## Results for point defects in crystals that contain gallium, change in volume per atom, maximum atomic spin moment, distance to the site's neighbours and maximum gap near the Fermi level

For 7 point defects in crystals that contain gallium, change in volume per atom, maximum atomic spin moment, distance to the site's neighbours and maximum gap near the Fermi level were computed with r2SCAN+D3(BJ), using the unnamed plane-wave code, and are collected below.

| crystal | crystal structure | defect | change in volume (%) | max. spin moment of an atom (μB) | mean distance to neighbours (Å) | max. gap near the Fermi level (eV) |
|---|---|---|---|---|---|---|
| GaN | zinc blende | Ag-doped, cell of 32 atoms | 1.9 | 0.364 | 2.170 | 1.308 |
| ZnGa2S4 | P-42m | Au-doped, cell of 28 atoms | 1.4 | 0.210 | 2.439 | 2.011 |
| GaInO3 | R3c | 25% Zn | 1.3 | 0.163 | 2.078 | 2.204 |
| AlGaO3 | R-3 | 7.14% Zn | 0.7 | 0.146 | 2.024 | 4.524 |
| YGaO3 | P6_3cm | Zn-doped, cell of 30 atoms | 0.5 | 0.171 | 2.025 | 3.330 |
| GaP | zinc blende | Mo-doped, cell of 32 atoms | 0.3 | 0.646 | 2.344 | 0.424 |
| Ga4Te3S | Cm | Fe-doped, cell of 32 atoms | −0.3 | 3.461 | 2.550 | 0.260 |

Crystals with a larger maximum gap near the Fermi level tend to have a smaller distance to the site's neighbours, though not in every case. Not every pair follows the tendency. The maximum gap near the Fermi level of Au-doped ZnGa2S4 is larger than that of Ag-doped GaN (2.011 eV versus 1.308 eV), while its distance to the site's neighbours of 2.439 Å is larger than the 2.170 Å of Ag-doped GaN.

At the top of the range sits Fe-doped Ga4Te3S, with a distance to the site's neighbours of 2.550 Å. AlGaO3 with 7.14% Zn is at the bottom with 2.024 Å. Mean distance to the site's neighbours: 2.042 Å for the 3 crystals that contain oxygen, 2.376 Å for all others.